### Sheets that contain indium: calculated effective electron mass and effective hole mass

Using GLLB-SC in GPAW, we calculate the effective electron mass and effective hole mass for each of 8 sheets that contain indium. The table shows the values. All structures have already been relaxed with PBE, and we use them as they are.

```
crystal    electron mass (mₑ)  hole mass (mₑ)
YInSe2Cl2                0.61           0.994
In6Se5S                  0.22           4.276
GaInS2                   0.28           3.656
InGe2SbS5                0.24           0.819
InS                      0.67           0.618
YInS2Cl2                 0.67           1.327
InI                      0.25           0.429
InGeBiTe4                0.27           0.396
```

No clear tendency connects effective electron mass and effective hole mass in the table.